## Crystals that contain strontium compared by band gaps

Using PySCF at the HSE06 level, the band gaps were obtained for 10 crystals that contain strontium. They are listed below. All structures were first relaxed using PBE. The mean atomic mass is not a calculated result. It follows from the formula.

```
crystal                    mean atomic mass (u)  band gap (eV)
BaSrF4 (P4/mmm)                           50.16            8.4
SrTiO3 (cubic perovskite)                 36.70            3.1
SrTe (rock salt)                         107.61            2.6
SrTiO3 (Amm2)                             36.70            3.4
SrSe (rock salt)                          83.30            3.5
SrF2 (fluorite)                           41.87            8.8
SrO (rock salt)                           51.81            4.9
SrHfO3 (cubic perovskite)                 62.82            5.3
SrZrO3 (cubic perovskite)                 45.37            4.7
SrS (rock salt)                           59.84            4.0
```

The extremes of band gap are SrF2 with 8.8 eV and SrTe with 2.6 eV. No clear link between the mean atomic mass and the band gap can be seen here. In the series SrO 4.9 eV, SrS 4.0 eV, SrSe 3.5 eV, SrTe 2.6 eV, only one element changes, going down a group, and the band gap falls at each step.